# Fermi velocity, lattice parameter a, density of states near the Fermi level and formation energy of crystals of the NiAs type

Calculated values of Fermi velocity, lattice parameter a, density of states near the Fermi level and formation energy for 9 crystals of the NiAs type are collected in the table. The calculations used PBE in CP2K.

```
crystal  mean Fermi velocity (×10⁵ m/s)  a (Å)  DOS within 0.2 eV of the Fermi level (states/eV per atom)  formation energy (eV/atom)
AgPt                               8.28   2.81                                                        0.4                      -0.038
InBi                               7.88   4.34                                                        0.6                       0.080
PdSb                               7.39   4.18                                                        0.5                      -0.323
MoP                                5.85   3.23                                                        0.4                      -0.620
NiBi                               5.60   4.23                                                        0.7                       0.063
MnBi                               5.39   4.34                                                        0.5                       0.153
HfC                                4.79   3.24                                                        0.2                      -0.533
LuS                                4.59   3.66                                                        0.6                      -1.808
MoC                                3.74   2.91                                                        0.4                      -0.024
```

The lattice parameter a and the density of states near the Fermi level tend to rise together: a crystal whose lattice parameter a is larger usually has a higher density of states near the Fermi level. MnBi runs against this: its lattice parameter a is larger than that of LuS (4.34 Å against 3.66 Å), yet its density of states near the Fermi level, 0.5 states/eV per atom, is lower than the 0.6 states/eV per atom of LuS.